# The mean nearest-neighbour distance and surface energy of films with (001) faces, as calculated

Here are 10 films with (001) faces with their mean nearest-neighbour distance and surface energy, calculated with MACE-MPA-0 using MACE.

```
crystal,crystal structure,film,mean nearest-neighbour distance (Å),surface energy (J/m²)
ThSb(001),rock salt,18.9 Å,3.1533,0.65
Au8Pt(001),I4/mmm,8.1 Å,2.8568,0.98
AgCl(001),rock salt,13.6 Å,2.7912,0.15
Bi2Se3(001),Pnma,22.9 Å,2.7782,0.18
RhTe2(001),Pa-3,9.6 Å,2.6387,0.47
Mg4Ni3(001),C2/m,5.3 Å,2.4871,1.15
CdO(001),rock salt,21.2 Å,2.3779,0.51
CoRuSi2(001),P2_1,4.6 Å,2.3512,1.82
ZrN(001),rock salt,9.2 Å,2.2313,1.38
HfTa2C3(001),I4/mmm,20.2 Å,2.2049,2.10
```

On the whole, the mean nearest-neighbour distance falls as the surface energy rises in this table. Compare ThSb(001) with Bi2Se3(001). The surface energy of ThSb(001) is higher (0.65 J/m² against 0.18 J/m²), and still its mean nearest-neighbour distance of 3.1533 Å is larger than that of Bi2Se3(001), which is 2.7782 Å. Looking at mean nearest-neighbour distance, ThSb(001) comes out highest at 3.1533 Å and HfTa2C3(001) lowest at 2.2049 Å.